# Birefringence, electronic permittivity and minimum direct gap across crystals of two elements

For 11 crystals of two elements, the table gives the birefringence, electronic permittivity and minimum direct gap as calculated with r2SCAN+D3(BJ) in the unnamed code.

| crystal | structure | birefringence, extraordinary less ordinary index | electronic relative permittivity | minimum direct gap (eV) |
|---|---|---|---|---|
| BP | wurtzite | 0.085 | 8.7 | 2.90 |
| GeSe2 | I-42d | 0.081 | 6.9 | 2.21 |
| TiO2 | P6_222 | 0.033 | 3.4 | 4.03 |
| GeO2 | P3_121 | 0.029 | 3.0 | 4.29 |
| MgS | P6_3mc | 0.007 | 3.8 | 4.22 |
| CO2 | P6_222 | 0.002 | 3.2 | 7.24 |
| BAs | zinc blende | 0.000 | 9.3 | 3.45 |
| Mg3As2 | Pn-3m | 0.000 | 7.8 | 1.40 |
| Mg3P2 | Pn-3m | 0.000 | 6.9 | 1.52 |
| GaP | zinc blende | 0.000 | 9.3 | 2.48 |
| BeO | P4_2/mnm | -0.014 | 2.9 | 8.22 |

Electronic permittivity and minimum direct gap mostly run opposite: a higher electronic permittivity usually comes with a smaller minimum direct gap. BAs goes against this: its electronic permittivity is higher than that of Mg3P2 (9.3 against 6.9), yet its minimum direct gap is larger (3.45 eV against 1.52 eV). Of all entries, BeO has the largest minimum direct gap (8.22 eV) and Mg3As2 the smallest minimum direct gap (1.40 eV). Averaged over the 4 crystals that contain oxygen, the minimum direct gap is 5.95 eV. For the others it is 2.60 eV.